Change in volume per atom and distance to the site's neighbours: results for rhodium-doped crystals

Below are 8 rhodium-doped crystals with their change in volume per atom and distance to the site's neighbours. We computed them with r2SCAN+rVV10, using the unnamed code.

```json
[
  {"crystal": "Ge2Sb2Te5", "crystal structure": "P-3m1", "defect": "Rh-doped, cell of 36 atoms", "change in volume (%)": -2.0, "mean distance to neighbours (Å)": 2.741},
  {"crystal": "GeSb2Te4", "crystal structure": "R3m", "defect": "Rh-doped, cell of 49 atoms", "change in volume (%)": -2.0, "mean distance to neighbours (Å)": 2.709},
  {"crystal": "InSe", "crystal structure": "P6_3/mmc", "defect": "Rh-doped, cell of 32 atoms", "change in volume (%)": -4.3, "mean distance to neighbours (Å)": 2.599},
  {"crystal": "HgTe", "crystal structure": "zinc blende", "defect": "Rh-doped, cell of 32 atoms", "change in volume (%)": -2.0, "mean distance to neighbours (Å)": 2.550},
  {"crystal": "SnS2", "crystal structure": "P6_3mc", "defect": "Rh-doped, cell of 24 atoms", "change in volume (%)": -4.6, "mean distance to neighbours (Å)": 2.389},
  {"crystal": "RuP2", "crystal structure": "Pnnm", "defect": "Rh-doped, cell of 24 atoms", "change in volume (%)": 0.2, "mean distance to neighbours (Å)": 2.378},
  {"crystal": "FeS2", "crystal structure": "Pnnm", "defect": "Rh-doped, cell of 24 atoms", "change in volume (%)": 2.6, "mean distance to neighbours (Å)": 2.331},
  {"crystal": "Cu2ZnSnS4", "crystal structure": "I-4", "defect": "Rh-doped, cell of 32 atoms", "change in volume (%)": -2.2, "mean distance to neighbours (Å)": 2.286}
]
```

Rh-doped FeS2 has the largest change in volume per atom, at 2.6 %. Rh-doped SnS2 has the smallest change in volume per atom, at -4.6 %. The change in volume per atom and the distance to the site's neighbours show no clear relation in this table.